## Computed Young's modulus, transverse speed of sound and lattice parameter c for crystals of the NiAs type

For 9 crystals of the NiAs type, the Young's modulus, transverse speed of sound and lattice parameter c were calculated with PBEsol using the unnamed code, and the results are given in the table.

| crystal | Young's modulus (GPa) | transverse speed of sound (km/s) | c (Å) |
|---|---|---|---|
| AuSi | 60.03 | 1.413 | 5.44 |
| NiS | 65.26 | 1.962 | 5.07 |
| BaO | 79.38 | 2.161 | 6.54 |
| PtPb | 96.18 | 1.523 | 5.47 |
| ZrSi | 124.89 | 3.097 | 6.80 |
| ZnCu | 130.51 | 2.373 | 8.28 |
| NbAs | 170.48 | 2.827 | 6.97 |
| ZrSe | 198.62 | 3.296 | 7.37 |
| MoAs | 297.24 | 3.632 | 6.71 |

A broad positive relation between Young's modulus and lattice parameter c is seen: the crystals with a higher Young's modulus mostly show a larger lattice parameter c. One deviation is seen for MoAs compared with ZnCu: the Young's modulus is higher for MoAs (297.24 GPa) than for ZnCu (130.51 GPa), whereas the lattice parameter c of MoAs (6.71 Å) is smaller than that of ZnCu (8.28 Å). The largest lattice parameter c in the table is found for ZnCu (8.28 Å), and the smallest lattice parameter c for NiS (5.07 Å).